### Crystals that contain oxygen: calculated effective hole mass and band gap

Using VASP 6.6.1, we computed the effective hole mass and band gap of 10 crystals that contain oxygen at the r2SCAN+D3(BJ) level. The results are listed in the table. The structures entering the calculations were taken from an earlier relaxation with r2SCAN. Unlike the other columns, the mean atomic mass does not result from the calculations and is obtained from the formula alone.

| crystal | structure | hole mass (mₑ) | mean atomic mass (u) | band gap (eV) |
|---|---|---|---|---|
| Zn3CdO4 | Pmm2 | 0.38 | 46.57 | 0.68 |
| Cu3AgO2 | Cmce | 0.52 | 55.08 | 0.70 |
| LuBO3 | R-3c | 1.33 | 46.76 | 5.72 |
| Mg2GeO4 | P-3m1 | 8.79 | 26.46 | 4.28 |
| MgAlInO4 | Imma | 1.42 | 32.87 | 3.38 |
| MgZn2CdO4 | Pm | 0.72 | 41.43 | 1.19 |
| Mg2GeSnO6 | Cc | 4.41 | 33.59 | 2.70 |
| SiGeSn2O8 | Pmmm | 1.74 | 38.84 | 1.81 |
| Zn3CdO4 | Cm | 0.48 | 46.57 | 0.75 |
| HgSiO3 | R32 | 1.15 | 55.33 | 0.60 |

For the majority of entries, a crystal whose band gap is larger than that of another also has a larger effective hole mass. This trend is not without exceptions. LuBO3 has a larger band gap than Mg2GeSnO6 (5.72 eV against 2.70 eV), yet its effective hole mass is smaller (1.33 mₑ against 4.41 mₑ).